## Bismuth-doped crystals with their calculated distance to the site's neighbours and change in volume per atom

The table lists the distance to the site's neighbours and change in volume per atom of 12 bismuth-doped crystals. All values were calculated with PBEsol in VASP 6.6.1.

| crystal | crystal structure | defect | mean distance to neighbours (Å) | change in volume (%) |
|---|---|---|---|---|
| Si2GeSn | P-4m2 | Bi-doped, cell of 32 atoms | 2.71 | 2.70 |
| Zr2Hf2N3 | R3m | Bi-doped, cell of 28 atoms | 2.49 | 3.02 |
| CdPbTe2 | R-3m | Bi-doped, cell of 28 atoms | 3.10 | −0.10 |
| SiSn | R3m | Bi-doped, cell of 30 atoms | 2.78 | 1.54 |
| Si3N4 | I-43d | Bi-doped, cell of 28 atoms | 2.17 | 6.19 |
| PbSe | rock salt | Bi-doped, cell of 32 atoms | 2.99 | −0.24 |
| MnCuSb | half-Heusler | Bi-doped, cell of 24 atoms | 2.65 | 1.08 |
| Ta3WN4 | P-6m2 | Bi-doped, cell of 32 atoms | 2.43 | 2.93 |
| Hg4SeS3 | P-43m | Bi-doped, cell of 32 atoms | 2.78 | 2.35 |
| Si7Sn | Amm2 | Bi-doped, cell of 32 atoms | 2.63 | 0.27 |
| Si2GeSnC2 | I-4m2 | Bi-doped, cell of 30 atoms | 2.28 | 1.45 |
| Zn2SeS | R3m | Bi-doped, cell of 32 atoms | 2.61 | 3.03 |

- As a rule here, the change in volume per atom is smaller in crystals whose distance to the site's neighbours is larger.
- Not every crystal fits. Bi-doped Hg4SeS3 has the larger distance to the site's neighbours (2.78 Å, against 2.63 Å for Bi-doped Si7Sn) but the larger change in volume per atom (2.35 %, against 0.27 %).
- Bi-doped Si2GeSn and Bi-doped Si2GeSnC2 also go against the tendency. Bi-doped Si2GeSn has the larger distance to the site's neighbours (2.71 Å against 2.28 Å), yet its change in volume per atom is larger than that of Bi-doped Si2GeSnC2: 2.70 % against 1.45 %.
- The change in volume per atom ranges from −0.24 % for Bi-doped PbSe to 6.19 % for Bi-doped Si3N4.
- Bi-doped Si7Sn and Bi-doped Zn2SeS have nearly the same distance to the site's neighbours, 2.63 Å and 2.61 Å, but clearly different changes in volume per atom: 0.27 % and 3.03 %.